**Band gap and effective hole mass for a set of crystals of space group Pm**

Calculations with r2SCAN in VASP give the band gap and effective hole mass of the 6 crystals of space group Pm listed here. The calculations start from structures that had already been relaxed with PBEsol. The mean atomic mass in the table is not a result of the calculations but follows directly from the chemical formula.

```
crystal         band gap (eV)  hole mass (mₑ)  mean atomic mass (u)
Al3Ga2In3As6P2           1.29             0.2                    67
Al6Sb5As                 1.08             0.2                    70
Al4Ga4SbP7               0.78             0.2                    45
Al8SbAs7                 1.64             0.3                    54
Rb2TaNbO6                2.45             1.7                    54
ZrHfTiGeO8               2.39             1.8                    43
```

On the whole, the band gap and the effective hole mass rise together: where the band gap is larger, the effective hole mass is mostly larger too. Rb2TaNbO6 and ZrHfTiGeO8 go against this tendency. The band gap of Rb2TaNbO6 is larger (2.45 eV against 2.39 eV), while its effective hole mass is smaller: 1.7 mₑ against 1.8 mₑ.